The rows hold 9 crystals that contain nitrogen. Their band gap and effective electron mass are calculated values, obtained with SCAN in VASP. Before these calculations, each structure was relaxed with PBEsol. Mean atomic masses follow from the formulas. They are not results of the calculations.

| crystal | structure | band gap (eV) | electron mass (mₑ) | mean atomic mass (u) |
|---|---|---|---|---|
| AlGa9In2N12 | P31m | 1.806 | 0.165 | 43.84 |
| Zn3AlGaN4 | Cc | 1.101 | 0.241 | 38.76 |
| ScAlGa2N4 | P-42m | 2.954 | 0.270 | 33.43 |
| YScN2 | Fd-3m | 0.336 | 0.204 | 40.47 |
| ScInN2 | P-6m2 | 0.600 | 0.134 | 46.95 |
| Si2Ge3SnN8 | Imm2 | 2.531 | 0.242 | 36.06 |
| AlBN2 | Pmc2_1 | 4.557 | 0.683 | 16.45 |
| SrLi4N2 | I4_1/amd | 1.354 | 0.298 | 20.48 |
| Al2GaBN4 | P3m1 | 3.936 | 0.314 | 23.82 |

The effective electron mass ranges from 0.134 mₑ for ScInN2 to 0.683 mₑ for AlBN2. Mean atomic mass and effective electron mass run in opposite directions, as a rule. A higher mean atomic mass mostly comes with a smaller effective electron mass. One exception is Al2GaBN4. Its mean atomic mass is higher than that of SrLi4N2, 23.82 u against 20.48 u. Yet its effective electron mass is larger, 0.314 mₑ against 0.298 mₑ.